## Calculated substitution energy and maximum gap near the Fermi level of point defects in crystals that contain silicon

Set out below are the substitution energy and maximum gap near the Fermi level of 11 point defects in crystals that contain silicon. Every value was calculated with VASP 6.6.1, using r2SCAN.

```
crystal,crystal structure,defect,substitution energy (eV),max. gap near the Fermi level (eV)
SiO2,P4_12_12,"Pb-doped, cell of 24 atoms",7.8,3.8
MgSiO3,Cmcm,"In-doped, cell of 60 atoms",6.7,5.4
Si9Ge,R3m,"Bi-doped, cell of 40 atoms",1.9,0.4
HfSiC2,P3m1,"Ga-doped, cell of 72 atoms",1.8,1.4
TiSi4C5,Cm,"Al-doped, cell of 30 atoms",1.6,1.6
Si4SnC5,Cm,"Al-doped, cell of 30 atoms",1.3,1.4
Si5Ge7,R3,"As-doped, cell of 24 atoms",0.6,0.4
Si13Ge3,Cm,"P-doped, cell of 32 atoms",0.3,0.5
Si,diamond,"Ge-doped, cell of 54 atoms",0.1,0.8
SiPbC2,P3m1,"Al-doped, cell of 36 atoms",-0.1,0.5
Ru4Si3Ge,R3,"Al-doped, cell of 32 atoms",-0.9,0.2
```

In most cases, the crystal with the larger maximum gap near the Fermi level of a given pair is also the one with the higher substitution energy. The tendency does not hold for Ge-doped Si and Bi-doped Si9Ge. Although the maximum gap near the Fermi level of Ge-doped Si is larger (0.8 eV as against 0.4 eV), its substitution energy of 0.1 eV is lower than the 1.9 eV of Bi-doped Si9Ge. The substitution energy is highest for Pb-doped SiO2, with 7.8 eV, and lowest for Al-doped Ru4Si3Ge, with −0.9 eV.